The following table presents calculated values of the bulk modulus and elastic constant C11 for 12 crystals that contain aluminium. The calculations were performed in MACE with MACE-MPA-0.

| crystal | structure | bulk modulus (GPa) | C11 (GPa) |
|---|---|---|---|
| AlNi2AgTe4 | I-42m | 55.7 | 74.2 |
| Al5Sb2As3 | R3m | 64.3 | 106.9 |
| Al2Cu | antifluorite | 99.3 | 161.5 |
| Al4NiCu2 | R3m | 105.8 | 158.7 |
| Sr3NbAlO7 | I4mm | 107.8 | 248.9 |
| Al2Ni | antifluorite | 107.9 | 171.6 |
| Al7Co4Cu3 | P3m1 | 128.4 | 179.9 |
| BaAl2PbO6 | P4/mmm | 129.9 | 168.6 |
| LaSc2AlO6 | R32 | 135.8 | 255.9 |
| LuScAl2O6 | P4/mmm | 208.6 | 403.8 |
| ScAlN2 | R-3m | 214.6 | 427.6 |
| AlRu2Mo | Heusler | 271.6 | 314.7 |

In most cases, a higher bulk modulus is accompanied by a higher elastic constant C11. Compared with Sr3NbAlO7, BaAl2PbO6 has the higher bulk modulus (129.9 GPa against 107.8 GPa) and nevertheless the lower elastic constant C11 (168.6 GPa against 248.9 GPa), contrary to the tendency.

The highest bulk modulus in the table belongs to AlRu2Mo, at 271.6 GPa, while the lowest is that of AlNi2AgTe4, at 55.7 GPa. The 3 crystals that contain scandium have a mean bulk modulus of 186.3 GPa, against 119.0 GPa for the remaining crystals.